**Maximum shift of a host atom and density of states near the Fermi level for a set of point defects in crystals that contain tin**

The table below lists the maximum shift of a host atom and density of states near the Fermi level of 8 point defects in crystals that contain tin, all calculated at the PBE level with GPAW.

| crystal | crystal structure | defect | max. shift of a host atom (Å) | DOS within 0.4 eV of the Fermi level (states/eV per atom) |
|---|---|---|---|---|
| GeSn | R-3m | O interstitial, cell of 29 atoms | 0.490 | 0.070 |
| Si2Ge3Sn | P3m1 | Ge-on-Si antisite (site 2 of 2), cell of 24 atoms | 0.047 | 0.082 |
| Si4GeSnC4 | P3m1 | Ge-on-Si antisite (site 2 of 4), cell of 30 atoms | 0.091 | 0.135 |
| Si2Ge5Sn | P3m1 | Si vacancy (next to 1 Ge and 3 Sn), cell of 31 atoms | 0.301 | 0.176 |
| Si4Ge2SnC3 | Cm | Ge interstitial, cell of 31 atoms | 2.040 | 0.190 |
| Mg2Sn | antifluorite | Mg interstitial, cell of 25 atoms | 0.105 | 0.195 |
| Ge4SnC | P3m1 | Ge vacancy (next to 4 Ge), cell of 23 atoms | 1.923 | 0.317 |
| Li2AgSn | Heusler | Sn-on-Ag antisite, cell of 32 atoms | 0.056 | 0.338 |

At 2.040 Å, the maximum shift of a host atom of the Ge interstitial in Si4Ge2SnC3 is the largest in the table, whereas that of the Ge-on-Si antisite in Si2Ge3Sn, at 0.047 Å, is the smallest. As far as these crystals are concerned, the maximum shift of a host atom and the density of states near the Fermi level seem to vary independently. Averaged over the 3 crystals that contain carbon, the maximum shift of a host atom is 1.351 Å, compared with 0.200 Å for the others.